Data set of crystals of three elements with elastic constant C13 and volume per atom

Listed below are the elastic constant C13 and volume per atom of 11 crystals of three elements, as calculated with PBE in SIESTA 5.4.2. The mean atomic mass is not a result of the calculations. It follows directly from the chemical formula.

```
crystal,C13 (GPa),mean atomic mass (u),volume per atom (Å³)
B2PN (P3m1),49,16.7,8.962
Li6TeC (P-6m2),1,22.7,15.859
Na4PtO4 (I4/m),31,39.0,13.936
LiRuN (P6_3mc),37,40.7,12.828
Co3PtSi4 (R3),156,60.5,11.877
HfTiN2 (P4/mmm),109,63.6,10.847
La2PN (P4/mmm),39,80.7,23.660
Cs5ICl4 (P4/mmm),5,93.3,44.573
CaAuAs (P6_3/mmc),23,104.0,23.159
InTlTe2 (I4/mcm),13,143.6,34.352
AlIn2Bi3 (P3m1),20,147.3,38.111
```

At the top end of the elastic constant C13 range stands Co3PtSi4 with 156 GPa. The bottom end is Li6TeC with 1 GPa. A larger volume per atom usually comes with a lower elastic constant C13 in this table, with some exceptions.

One exception is AlIn2Bi3: its volume per atom is larger than that of Li6TeC (38.111 Å³ against 15.859 Å³), yet its elastic constant C13 is higher, at 20 GPa against 1 GPa. In the comparison of Co3PtSi4 with B2PN, the tendency breaks down as well. The volume per atom is larger for Co3PtSi4 (11.877 Å³) than for B2PN (8.962 Å³), but the elastic constant C13 of Co3PtSi4, 156 GPa, is higher than the 49 GPa found for B2PN.